Memo on mean nearest-neighbour distance and band gap of crystals of space group P-43m

Below are the mean nearest-neighbour distance and band gap for 11 crystals of space group P-43m. All values come from PW91 calculations that I ran in SIESTA.

| crystal | mean nearest-neighbour distance (Å) | band gap (eV) |
|---|---|---|
| Ge5C3 | 2.12 | 0.00 |
| Au4NF | 2.04 | 0.00 |
| Si4GeC3 | 2.02 | 0.00 |
| Si3Ge5 | 2.45 | 0.26 |
| ZnCd3Te4 | 2.74 | 0.77 |
| Zn3CdTe4 | 2.70 | 1.05 |
| Na3CuBr4 | 2.62 | 1.93 |
| Na3CuCl4 | 2.49 | 2.00 |
| Na3CuI4 | 2.81 | 2.36 |
| Na3LiI4 | 2.95 | 4.02 |
| Na3LiBr4 | 2.71 | 4.41 |

Na3LiI4 has the largest mean nearest-neighbour distance in the table, at 2.95 Å, and Si4GeC3 the smallest mean nearest-neighbour distance, at 2.02 Å. The data show a positive link between band gap and mean nearest-neighbour distance, although some crystals may not follow it. One exception is Na3CuCl4: its band gap is larger than that of ZnCd3Te4 (2.00 eV against 0.77 eV), yet its mean nearest-neighbour distance is smaller (2.49 Å against 2.74 Å). As usual with PW91, these band gaps are probably smaller than measured ones.